**Maximum zone-centre phonon frequency without LO shift, shear modulus and transverse speed of sound in crystals that contain germanium, computed values**

Using SevenNet with SevenNet-0, maximum zone-centre phonon frequency without LO shift, shear modulus and transverse speed of sound were calculated for 9 crystals that contain germanium. The table gives the results.

```
crystal       structure  max. phonon at Γ, no LO shift (cm⁻¹)  shear modulus (GPa)  transverse speed of sound (km/s)
MgGeO3               Cm                                   769                45.17                               3.3
CdAg2GeSe2S2       Fmm2                                   318                10.35                               1.4
Ti2MoGe2         P4/mbm                                   269                44.77                               2.5
Ge6TeSe5             Cm                                   179                11.20                               1.5
Ni2SiGe          Pmn2_1                                   339                31.21                               2.1
Ti2Pt2SiGe       Pmn2_1                                   367                20.49                               1.4
Zr3GeO8            Pmmm                                   798                79.57                               3.9
HfSi2GeO8          Pmmm                                   925               126.71                               4.5
Ti3Co3Si2Ge       P-62m                                   361                53.85                               2.9
```

At 925 cm⁻¹, the maximum zone-centre phonon frequency without LO shift of HfSi2GeO8 is the highest in the set, while Ge6TeSe5 sits at the bottom with 179 cm⁻¹. Crystals with a higher maximum zone-centre phonon frequency without LO shift mostly have a higher shear modulus as well, though not in every case. Not every pair fits. Ti2Pt2SiGe has 367 cm⁻¹ for the maximum zone-centre phonon frequency without LO shift and Ti2MoGe2 has 269 cm⁻¹, but the shear modulus of Ti2Pt2SiGe (20.49 GPa) is lower than that of Ti2MoGe2 (44.77 GPa). Averaged over the 3 crystals that contain oxygen, the maximum zone-centre phonon frequency without LO shift is 831 cm⁻¹, against 306 cm⁻¹ for the rest.